The density and formation energy of 21 crystals that contain vanadium were calculated with PBEsol in GPAW, and the results are collected in the following table.

| crystal | structure | density (g/cm³) | formation energy (eV/atom) |
|---|---|---|---|
| TaNbV2Si4 | Pmm2 | 7.07 | −0.3730 |
| LiLaVAs2 | Pmmm | 6.01 | −0.6919 |
| VTlC2 | R3m | 8.16 | 0.9868 |
| VAg8 | I4/mmm | 10.19 | 0.1553 |
| TiVO4 | Cmmm | 4.46 | −2.6979 |
| Ta3Nb4VC4 | P3m1 | 10.50 | −0.5695 |
| TiVNiGe | Pmn2_1 | 7.13 | −0.3764 |
| Sc2V2CuIr | P4/mmm | 7.93 | −0.1562 |
| Hf2TiVMo8 | P-4m2 | 10.06 | 0.0103 |
| V2W3 | C2/m | 14.81 | −0.0661 |
| Li3VS4 | P-43m | 1.60 | −1.0844 |
| LuVO4 | I4_1/a | 7.15 | −2.9696 |
| Ba2TiVS6 | P-3m1 | 4.39 | −1.5970 |
| VGe2 | P6_422 | 7.60 | −0.2784 |
| V2ZnCdO7 | C2 | 4.59 | −1.9522 |
| VMoSe4 | Pc | 6.50 | −0.3489 |
| ZrV2 | cubic Laves | 6.69 | 0.0352 |
| CaVO3 | cubic perovskite | 4.31 | −2.7748 |
| ZrVSe4 | Pc | 5.98 | −0.8605 |
| VW2MoSi8 | Cmmm | 7.74 | −0.5024 |
| Ti2NbVSi4 | Pmm2 | 5.14 | −0.4823 |

The density ranges from 1.60 g/cm³ for Li3VS4 to 14.81 g/cm³ for V2W3. A higher density is, for most entries, accompanied by a higher formation energy. Ta3Nb4VC4 and ZrV2 run counter to this tendency. With 10.50 g/cm³, Ta3Nb4VC4 has a higher density than ZrV2 with 6.69 g/cm³, but a lower formation energy: −0.5695 eV/atom compared with 0.0352 eV/atom. Although the density of TaNbV2Si4, 7.07 g/cm³, is almost equal to that of LuVO4, 7.15 g/cm³, their formation energies differ clearly, at −0.3730 eV/atom and −2.9696 eV/atom.